**Calculated maximum gap near the Fermi level, distance to the site's neighbours and change in volume per atom for point defects in crystals that contain gallium**

The following values of maximum gap near the Fermi level, distance to the site's neighbours and change in volume per atom were obtained by calculation for 8 point defects in crystals that contain gallium. All calculations used PBE+D3(BJ) as implemented in VASP 6.6.1.

<table>
<tr><th>crystal</th><th>crystal structure</th><th>defect</th><th>max. gap near the Fermi level (eV)</th><th>mean distance to neighbours (Å)</th><th>change in volume (%)</th></tr>
<tr><td>Ga4In4Se7S</td><td>P3m1</td><td>8.33% Zn</td><td>0.36</td><td>2.450</td><td>-1.3</td></tr>
<tr><td>GaInTeSe</td><td>R3m</td><td>Bi-doped, cell of 28 atoms</td><td>0.26</td><td>2.712</td><td>-0.2</td></tr>
<tr><td>GaIn3Te2Se2</td><td>P3m1</td><td>Al-doped, cell of 32 atoms</td><td>0.24</td><td>2.529</td><td>-1.0</td></tr>
<tr><td>GaInS2</td><td>P-3m1</td><td>25% Zn, +0.75% biaxial strain in the (0001) plane</td><td>0.34</td><td>2.349</td><td>-1.5</td></tr>
<tr><td>GaSe</td><td>P6_3/mmc</td><td>As-doped, cell of 32 atoms</td><td>0.44</td><td>2.415</td><td>-0.9</td></tr>
<tr><td>Ga3InSe4</td><td>Cm</td><td>8.33% Si</td><td>0.38</td><td>2.427</td><td>-0.3</td></tr>
<tr><td>GaInSeS</td><td>R3m</td><td>Zn-doped, cell of 28 atoms</td><td>0.58</td><td>2.382</td><td>-2.2</td></tr>
<tr><td>GaIn3Se2S2</td><td>R3m</td><td>As-doped, cell of 32 atoms</td><td>0.30</td><td>2.618</td><td>-0.8</td></tr>
</table>

In general, the change in volume per atom is larger where the distance to the site's neighbours is larger. Against the tendency, Ga4In4Se7S with 8.33% Zn shows a larger distance to the site's neighbours than As-doped GaSe (2.450 Å against 2.415 Å) together with a smaller change in volume per atom (-1.3 % against -0.9 %).